The volume per atom, maximum atomic spin moment and formation energy of 9 crystals of space group I4/mmm were determined by PBEsol calculations in VASP 6.6.1 and are presented below.

| crystal | volume per atom (Å³) | max. spin moment of an atom (μB) | formation energy (eV/atom) |
|---|---|---|---|
| Ba2Fe2H2Se2O | 17.97 | 3.3 | -0.8919 |
| MnFe2Pt5 | 14.06 | 3.5 | -0.1882 |
| La2MnO4 | 13.21 | 3.2 | -2.8529 |
| MnPb2O4 | 13.00 | 2.5 | -1.3932 |
| Mn3GaCo4 | 11.12 | 2.7 | -0.1033 |
| PrNi2B2C | 10.82 | 1.7 | -0.5029 |
| Co2Si | 10.36 | 0.8 | -0.4017 |
| Co5Ni4 | 10.35 | 1.6 | -0.0054 |
| Mn3N2 | 9.28 | 2.7 | -0.3252 |

In general, the maximum atomic spin moment is larger where the volume per atom is larger, although the relation is not strict. This tendency is not without exceptions. Although PrNi2B2C has the larger volume per atom (10.82 Å³ against 9.28 Å³ for Mn3N2), its maximum atomic spin moment of 1.7 μB is smaller than that of Mn3N2, 2.7 μB. For the 3 entries that contain oxygen, the mean volume per atom amounts to 14.73 Å³, as against 11.00 Å³ for the rest.